**Calculated formation energy, density, density of states near the Fermi level and mean nearest-neighbour distance for crystals that contain iridium**

This table lists the formation energy, density, density of states near the Fermi level and mean nearest-neighbour distance of 12 crystals that contain iridium. The values were calculated with r2SCAN in GPAW.

| crystal | formation energy (eV/atom) | density (g/cm³) | DOS within 0.2 eV of the Fermi level (states/eV per atom) | mean nearest-neighbour distance (Å) |
|---|---|---|---|---|
| Cu7Ir (P-6m2) | 0.27 | 9.97 | 0.4 | 2.375 |
| CuIr (WC type) | 0.13 | 16.03 | 1.1 | 2.647 |
| PtIr (R-3m) | 0.10 | 21.73 | 1.3 | 2.744 |
| RhIr (Pmmm) | −0.01 | 17.40 | 1.1 | 2.709 |
| IrRu3 (Pmm2) | −0.05 | 15.00 | 0.8 | 2.655 |
| Al4Ir2Ru2Mo (P3m1) | −0.20 | 8.65 | 0.7 | 2.489 |
| PtIrWMo (Pmm2) | −0.31 | 18.44 | 0.5 | 2.740 |
| NiIrSi4 (R-3m) | −0.43 | 7.06 | 0.2 | 2.367 |
| V3Ir (Pm-3n) | −0.55 | 10.54 | 0.5 | 2.457 |
| Hf2TiIrSi4 (Pm) | −0.60 | 9.39 | 0.4 | 2.508 |
| NiIrSi2 (Pmn2_1) | −0.63 | 9.59 | 0.2 | 2.352 |
| HfVIr6 (Fm-3m) | −0.66 | 19.63 | 0.5 | 2.745 |

Crystals with a higher density tend to have a larger mean nearest-neighbour distance as well. This is a general trend and not a strict rule. The trend does not hold for Cu7Ir and Al4Ir2Ru2Mo. Cu7Ir has a density of 9.97 g/cm³, while Al4Ir2Ru2Mo has 8.65 g/cm³. However, Cu7Ir has a mean nearest-neighbour distance of 2.375 Å, which is smaller than the 2.489 Å of Al4Ir2Ru2Mo. Of all crystals in the table, HfVIr6 has the largest mean nearest-neighbour distance, at 2.745 Å. NiIrSi2 has the smallest mean nearest-neighbour distance, at 2.352 Å.